## Computed values of transverse speed of sound, elastic constant C11, formation energy and Young's modulus for crystals of space group Fm-3m

For this report, the transverse speed of sound, elastic constant C11, formation energy and Young's modulus of 12 crystals of space group Fm-3m were calculated with LDA using VASP, and the results are collected in the following table.

\begin{tabular}{lrrrr}
\hline
crystal & transverse speed of sound (km/s) & C11 (GPa) & formation energy (eV/atom) & Young's modulus (GPa) \\
\hline
LiHf2BiO6 & 3.2 & 404 & -2.8327 & 226.08 \\
SrZr2PbO6 & 3.7 & 362 & -3.2200 & 235.30 \\
Ba2ZrSnO6 & 3.8 & 323 & -3.1795 & 254.40 \\
SrHf2PbO6 & 3.3 & 394 & -3.3350 & 262.34 \\
LiAg7 & 2.0 & 147 & -0.0748 & 106.63 \\
SrTi2SnO6 & 4.4 & 363 & -3.0957 & 281.17 \\
SrTi2PbO6 & 4.1 & 363 & -3.1382 & 288.77 \\
K2TeCl6 & 1.8 & 33 & -1.4335 & 25.82 \\
Rb2TeCl6 & 1.7 & 32 & -1.4815 & 26.20 \\
LiPt7 & 2.2 & 371 & -0.2583 & 267.88 \\
BaSrTi2O6 & 4.6 & 362 & -3.5556 & 310.06 \\
BaSrHf2O6 & 3.7 & 391 & -3.7815 & 282.61 \\
\hline
\end{tabular}

The two ends of the range of formation energy are LiAg7, with the highest formation energy of -0.0748 eV/atom, and BaSrHf2O6, with the lowest formation energy of -3.7815 eV/atom. There is a tendency in the table for a higher formation energy to go together with a lower transverse speed of sound, even if not every crystal fits it. One exception can be seen when comparing SrTi2SnO6 with SrHf2PbO6. Although SrTi2SnO6 has the higher formation energy (-3.0957 eV/atom against -3.3350 eV/atom), its transverse speed of sound of 4.4 km/s is higher than that of SrHf2PbO6, which is 3.3 km/s. A mean formation energy of -3.2673 eV/atom is found for the 8 crystals that contain oxygen, against -0.8120 eV/atom for all the others.